# Crystals of space group R-3c that contain bromine: lattice parameter c and band gap

For 7 crystals of space group R-3c that contain bromine I ran PBE calculations in VASP. The table shows the resulting lattice parameter c and band gap.

| crystal | c (Å) | band gap (eV) |
|---|---|---|
| Ag2Br3 | 19.121 | 0.00 |
| KLiBr3 | 16.137 | 0.00 |
| KNaBr3 | 16.464 | 0.00 |
| Rb6Br4O | 16.759 | 1.52 |
| K6Br4O | 15.991 | 1.67 |
| Cs4PbBr6 | 17.573 | 3.91 |
| Cs4BaBr6 | 17.770 | 4.28 |

For these entries the lattice parameter c and the band gap look unrelated, at least without a clear trend one way or the other. The mean band gap is 0.56 eV among the 3 crystals that contain potassium, against 2.43 eV among those that don't.

Band gaps calculated with PBE are usually smaller than measured ones.